# Distance to the site's neighbours, change in volume per atom and substitution energy across germanium-doped crystals that contain oxygen

What follows are the calculated distance to the site's neighbours, change in volume per atom and substitution energy of 9 germanium-doped crystals that contain oxygen. The method was PBEsol, and the program was VASP.

| crystal | crystal structure | defect | mean distance to neighbours (Å) | change in volume (%) | substitution energy (eV) |
|---|---|---|---|---|---|
| La2O3 | P-3m1 | Ge-doped, cell of 30 atoms | 2.946 | 4.905 | 8.09 |
| AlInCu2O4 | R-3m | Ge-doped, cell of 32 atoms | 2.091 | 2.559 | 4.45 |
| Ni2SiO4 | spinel | Ge-doped, cell of 28 atoms | 1.790 | 1.686 | 2.97 |
| CaLaAlO4 | I4mm | Ge-doped, cell of 35 atoms | 1.861 | 0.534 | 5.43 |
| LaAlO3 | R-3c | Ge-doped, cell of 40 atoms | 1.880 | 0.315 | 6.10 |
| NbAsO5 | P4/nmm | Ge-doped, cell of 28 atoms | 1.741 | 0.065 | 0.40 |
| AlBiO3 | R3c | Ge-doped, cell of 40 atoms | 2.221 | −0.418 | 1.28 |
| Na3SbO4 | P-43n | Ge-doped, cell of 32 atoms | 1.774 | −1.413 | 0.72 |
| ZnSnO3 | R-3 | Ge-doped, cell of 40 atoms | 1.936 | −1.542 | −0.15 |

In most cases, the crystals with the larger change in volume per atom also show the higher substitution energy. Ge-doped AlInCu2O4 and Ge-doped LaAlO3 go against this tendency. Ge-doped AlInCu2O4 has the larger change in volume per atom, 2.559 % against 0.315 %. Yet its substitution energy is lower, 4.45 eV against 6.10 eV. Of all the crystals here, Ge-doped La2O3 has the largest change in volume per atom, at 4.905 %. Ge-doped ZnSnO3 has the smallest, at −1.542 %. Split the table in two. The 3 crystals that contain lanthanum average 1.918 % in change in volume per atom, and the remaining ones average 0.156 %. The defects are all neutral. Their energies are given for atoms exchanged with the pure elements.